The elastic constant C12, formation energy, elastic constant C11 and Debye temperature of crystals that contain silicon

We report the calculated elastic constant C12, formation energy, elastic constant C11 and Debye temperature of 16 crystals that contain silicon. All values come from SevenNet-0 runs in SevenNet. Whether each of these crystals can actually be made is not addressed by such calculations. Some are known only as hypothetical structures.

\begin{tabular}{lrrrr}
\hline
crystal & C12 (GPa) & formation energy (eV/atom) & C11 (GPa) & elastic Debye temperature (K) \\
\hline
HfZn4SiO8 (I-4) & 99.83 & -2.1002 & 133.22 & 326.9 \\
Zn4SiGeO8 (I-4) & 103.73 & -1.8225 & 150.12 & 417.2 \\
Ba3SiO (Pm-3m) & 28.63 & -1.2102 & 66.13 & 189.2 \\
ZrCoRuSi2 (I-4m2) & 137.41 & -0.8017 & 221.57 & 364.9 \\
Ba3SiS (Pm-3m) & 2.43 & -0.7122 & 65.19 & 179.8 \\
NiPtSi (half-Heusler) & 169.37 & -0.6076 & 212.09 & 221.4 \\
Si3Ge3N8 (R3) & 141.67 & -0.5429 & 398.41 & 749.2 \\
Ni3RuSi4 (R3) & 148.44 & -0.5405 & 219.25 & 331.8 \\
Ti2Mo2SiC3 (P6\_3/mmc) & 192.75 & -0.4996 & 262.73 & 436.3 \\
Ba3Cd3SiGe2 (R32) & 36.12 & -0.4783 & 67.05 & 175.6 \\
Co2PtSi6 (P-3m1) & 154.33 & -0.4753 & 192.24 & 248.6 \\
WSi2 (P6\_222) & 160.75 & -0.3769 & 279.40 & 290.7 \\
CoPd3Si8 (Pm-3m) & 113.21 & -0.3344 & 154.43 & 258.4 \\
TaSiC2 (P-4m2) & 63.29 & -0.0478 & 266.24 & 367.4 \\
Si7PbC8 (P3m1) & 116.84 & 0.0517 & 319.53 & 696.2 \\
Si9C (I-4) & 66.35 & 0.1183 & 137.68 & 510.1 \\
\hline
\end{tabular}

Si3Ge3N8 has the highest Debye temperature in the table at 749.2 K, while Ba3Cd3SiGe2 has the lowest at 175.6 K. In most cases, the elastic constant C11 is higher where the Debye temperature is higher. Si9C departs from this trend: its Debye temperature of 510.1 K exceeds the 290.7 K of WSi2, yet its elastic constant C11 of 137.68 GPa is lower than the 279.40 GPa of WSi2. Averaged over the 3 crystals that contain barium, the Debye temperature is 181.5 K. The remaining crystals average 401.5 K.